Surface energy and band gap in a set of films that contain nitrogen

We calculated the surface energy and band gap of 11 films that contain nitrogen with WC, using SIESTA, and the results are collected in the table.

<table>
<tr><th>crystal</th><th>crystal structure</th><th>film</th><th>surface energy (J/m²)</th><th>band gap (eV)</th></tr>
<tr><td>ZrN(10-10)</td><td>NiAs type</td><td>11.0 Å</td><td>2.51</td><td>0.00</td></tr>
<tr><td>SrLi4N2(110)</td><td>I4_1/amd</td><td>4.0 Å</td><td>1.61</td><td>0.00</td></tr>
<tr><td>In2PN(11-20)</td><td>P3m1</td><td>3.9 Å</td><td>0.50</td><td>1.73</td></tr>
<tr><td>AlInSbN(11-20)</td><td>P3m1</td><td>5.8 Å</td><td>0.48</td><td>0.00</td></tr>
<tr><td>TiMoN(110)</td><td>I4_1md</td><td>5.9 Å</td><td>3.07</td><td>0.00</td></tr>
<tr><td>Y2Si3N4O3(100)</td><td>P-42_1m</td><td>3.8 Å</td><td>1.95</td><td>2.69</td></tr>
<tr><td>MgZn2N2(11-20)</td><td>P-3m1</td><td>6.6 Å</td><td>1.77</td><td>0.68</td></tr>
<tr><td>In3As2N(100)</td><td>Imm2</td><td>4.0 Å</td><td>0.51</td><td>1.66</td></tr>
<tr><td>FeN(110)</td><td>zinc blende</td><td>7.5 Å</td><td>1.77</td><td>0.00</td></tr>
<tr><td>CdCN2(110)</td><td>I-42d</td><td>10.3 Å</td><td>0.30</td><td>2.44</td></tr>
<tr><td>Si3N4(0001)</td><td>P6_3/m</td><td>5.8 Å</td><td>2.90</td><td>2.21</td></tr>
</table>

The surface energy spans from 0.30 J/m² for CdCN2(110) up to 3.07 J/m² for TiMoN(110). In this set, the band gap does not follow the surface energy in any recognisable way. The mean surface energy is 0.50 J/m² for the 3 crystals that contain indium and 1.98 J/m² for all the others.